The table below collects the band gap, formation energy and density of 11 crystals that contain gallium, all of them calculated with LDA in Quantum ESPRESSO.

| crystal | structure | band gap (eV) | formation energy (eV/atom) | density (g/cm³) |
|---|---|---|---|---|
| Sr3Ga3SiGe2H3 | R3 | 0.283 | −0.580 | 5.07 |
| Al2GaP3 | P3m1 | 1.383 | −0.537 | 3.01 |
| TaGaNi2 | Heusler | 0.000 | −0.394 | 12.20 |
| LiGa2Ru | Heusler | 0.000 | −0.373 | 7.93 |
| GaIn3Te4 | I422 | 0.000 | −0.201 | 6.78 |
| RbGaCuP2 | P-4m2 | 0.000 | −0.199 | 4.07 |
| Ga2SbAs | P-4m2 | 0.000 | −0.194 | 5.62 |
| Ga2SbAs | R3m | 0.000 | −0.186 | 5.62 |
| GaIn2Sb3 | I-4m2 | 0.000 | −0.085 | 5.85 |
| Ga2FeMoGe2 | P-4m2 | 0.000 | −0.063 | 7.99 |
| Ga4C | P-43m | 0.000 | 0.524 | 6.41 |

The formation energies range from −0.580 eV/atom for Sr3Ga3SiGe2H3 up to 0.524 eV/atom for Ga4C. Comparing the band gap with the formation energy, one finds that a larger band gap goes with a lower formation energy in most of the table. Compare Al2GaP3 and Sr3Ga3SiGe2H3. Although the band gap of Al2GaP3 is larger (1.383 eV against 0.283 eV), its formation energy (−0.537 eV/atom) is higher than the −0.580 eV/atom of Sr3Ga3SiGe2H3.

It is well established that LDA tends to give band gaps smaller than those found by measurement.